Calculated density of states near the Fermi level, formation energy and mean nearest-neighbour distance for crystals that contain titanium

Each of the 15 crystals that contain titanium in this table has its density of states near the Fermi level, formation energy and mean nearest-neighbour distance given, calculated with r2SCAN in VASP 6.6.1.

\begin{tabular}{lrrrr}
\hline
crystal & structure & DOS within 0.2 eV of the Fermi level (states/eV per atom) & formation energy (eV/atom) & mean nearest-neighbour distance (Å) \\
\hline
TiTaSn2O6 & P4/mmm & 0.327 & -2.285 & 2.1278 \\
Zr2TiTaN2 & Amm2 & 0.418 & -1.303 & 2.1539 \\
TiAl6Ru3 & Amm2 & 0.342 & -0.615 & 2.5671 \\
TiCu2Mo & P-6m2 & 0.908 & 0.272 & 2.6622 \\
Ti3Al5 & Pmmm & 0.532 & -0.459 & 2.7521 \\
ZrTiSi2 & Pmc2\_1 & 0.272 & -0.864 & 2.5387 \\
Ti2SiGe & Pmmm & 0.538 & -0.489 & 2.6280 \\
Ti4Al2CN & P-3m1 & 0.443 & -1.062 & 2.2783 \\
TiMo & CsCl type & 1.715 & -0.006 & 2.7344 \\
TiAl3 & C2/m & 0.497 & -0.166 & 2.7652 \\
Ba2TiRuO6 & P4/mmm & 0.144 & -2.765 & 2.1584 \\
Ti3CoPd2Ge3 & Amm2 & 0.756 & -0.654 & 2.4757 \\
Ti2W5 & C2/m & 0.776 & -0.033 & 2.7116 \\
Ti3Mo2N5 & I4/mmm & 0.502 & -1.273 & 2.1247 \\
Ti2Cu5AgMo2 & P4mm & 0.433 & 0.080 & 2.5877 \\
\hline
\end{tabular}

Crystals with a higher formation energy mostly have a larger mean nearest-neighbour distance too. TiCu2Mo and TiAl3 go against this. TiCu2Mo has the higher formation energy, 0.272 eV/atom to -0.166 eV/atom, while its mean nearest-neighbour distance of 2.6622 Å is smaller than the 2.7652 Å of TiAl3. The formation energy ranges from -2.765 eV/atom for Ba2TiRuO6 up to 0.272 eV/atom for TiCu2Mo.